## Films with (110) faces that contain molybdenum: surface energy and mean nearest-neighbour distance

For 12 films with (110) faces that contain molybdenum, the table gives the surface energy and mean nearest-neighbour distance as calculated with EAM in LAMMPS 22 Jul 2025.

\begin{tabular}{lrrrr}
\hline
crystal & crystal structure & film & surface energy (J/m²) & mean nearest-neighbour distance (Å) \\
\hline
Ta3Co2Mo(110) & Fmm2 & 8.6 Å & 2.25 & 2.56 \\
FePt2Mo(110) & P4/mmm & 7.7 Å & 2.40 & 2.64 \\
WMo2(110) & I4/mmm & 4.4 Å & 2.31 & 2.67 \\
PdPt3Mo2(110) & Pmm2 & 9.0 Å & 1.93 & 2.69 \\
W5Mo2(110) & C2/m & 12.9 Å & 2.75 & 2.70 \\
WMo3(110) & P4/mmm & 6.7 Å & 2.28 & 2.71 \\
Ta2W2Mo3(110) & C2/m & 13.1 Å & 2.61 & 2.71 \\
WMo(110) & P4/mmm & 9.0 Å & 2.36 & 2.71 \\
W4Mo3(110) & I4/mmm & 11.1 Å & 2.41 & 2.72 \\
TiMo4(110) & I4/m & 15.0 Å & 2.60 & 2.72 \\
Ti3Mo4(110) & C2/m & 12.7 Å & 2.06 & 2.73 \\
Ta5W4Mo(110) & P4/mmm & 9.1 Å & 2.20 & 2.76 \\
\hline
\end{tabular}

Across the table, the surface energy and the mean nearest-neighbour distance vary without a clear pattern between them. The mean nearest-neighbour distance is largest for Ta5W4Mo(110) and smallest for Ta3Co2Mo(110): 2.76 Å against 2.56 Å.